The table lists work function and maximum atomic spin moment for 13 films with (110) faces, calculated with PBE in SIESTA. Before the calculations, each structure was relaxed with PBEsol.

| crystal | crystal structure | film | work function (eV) | max. spin moment of an atom (μB) |
|---|---|---|---|---|
| AlCoCu(110) | half-Heusler | 3.9 Å | 4.1 | 0.878 |
| AlCo2Pt(110) | Pmmm | 8.5 Å | 4.7 | 1.527 |
| AlFe(110) | CsCl type | 4.0 Å | 4.2 | 2.305 |
| Fe3Si(110) | Fm-3m | 7.9 Å | 4.6 | 2.655 |
| Fe2CoNiB2(110) | Fmm2 | 7.1 Å | 4.3 | 2.832 |
| AlFeCo2(110) | Heusler | 8.0 Å | 4.5 | 2.842 |
| FeCoB(110) | Fmmm | 7.1 Å | 4.2 | 2.902 |
| FeCo(110) | CsCl type | 7.9 Å | 4.6 | 2.918 |
| FeNi(110) | P4/mmm | 5.1 Å | 4.3 | 3.031 |
| Mn2ZnAl(110) | P4/mmm | 5.7 Å | 4.0 | 3.187 |
| MnCoNiPd(110) | – | 8 Å, Co at the surface | 4.5 | 3.506 |
| MnNi(110) | CsCl type | 12.2 Å | 4.4 | 3.746 |
| Mn2AlCo(110) | F-43m | 4.0 Å | 4.0 | 3.944 |

The maximum atomic spin moment is largest for Mn2AlCo(110), at 3.944 μB, and smallest for AlCoCu(110), at 0.878 μB. In this set, the maximum atomic spin moment does not follow the work function in any clear way.